The table below lists the minimum direct gap and ionisation energy of 9 single layers, calculated with PBEsol in SIESTA.

\begin{tabular}{lrr}
\hline
crystal & minimum direct gap (eV) & ionisation energy (eV) \\
\hline
CaHgCl4 & 3.040 & 7.793 \\
LiAlCl4 & 4.662 & 7.506 \\
ZrBrN & 1.686 & 6.342 \\
GaSe & 2.241 & 5.777 \\
MoSe2 & 1.559 & 5.516 \\
PdSe2 & 1.439 & 5.462 \\
PbSb2Te4 & 1.093 & 5.094 \\
Si3C5 & 1.168 & 4.990 \\
GeSe & 1.028 & 4.519 \\
\hline
\end{tabular}

In most cases a crystal with a higher ionisation energy than another also has a larger minimum direct gap. LiAlCl4 and CaHgCl4 break the rule: CaHgCl4 has a higher ionisation energy (7.793 eV against 7.506 eV) and still a smaller minimum direct gap (3.040 eV against 4.662 eV). The highest ionisation energy in the table belongs to CaHgCl4 (7.793 eV), the lowest to GeSe (4.519 eV).